The rows hold 14 crystals that contain cobalt. Their mean nearest-neighbour distance and Young's modulus are calculated values, obtained with PET-OMat-S in UPET 0.3.1.

| crystal | mean nearest-neighbour distance (Å) | Young's modulus (GPa) |
|---|---|---|
| AlCo4Si3Ge4 (I-42m) | 2.37 | 125.4 |
| Fe7CoNi5Pt (P4mm) | 2.50 | 221.1 |
| Fe3Co2 (Fmmm) | 2.45 | 217.2 |
| FeCoNi2 (R-3m) | 2.49 | 221.5 |
| Mn4Co3Pd (P4/mmm) | 2.51 | 200.3 |
| FeCo2Ni (I-4m2) | 2.50 | 207.6 |
| Fe8Co4Ni3Pd (Pmm2) | 2.50 | 117.3 |
| Co2Ag (CdI2 type) | 2.49 | 150.0 |
| Co2Ni6Si3Ge (P3m1) | 2.33 | 152.0 |
| FeCo2Ni3 (C2/m) | 2.46 | 231.9 |
| Mn2AlCo4Ge (P4/nmm) | 2.46 | 264.4 |
| Ti2CoRuSi8 (P2/m) | 2.43 | 163.2 |
| Fe5CoNi4 (C2/m) | 2.50 | 188.9 |
| Co2Si3Ge (Pn-3m) | 2.36 | 167.6 |

The mean nearest-neighbour distance ranges from 2.33 Å for Co2Ni6Si3Ge to 2.51 Å for Mn4Co3Pd. Across these rows, Young's modulus and mean nearest-neighbour distance vary without a clear pattern.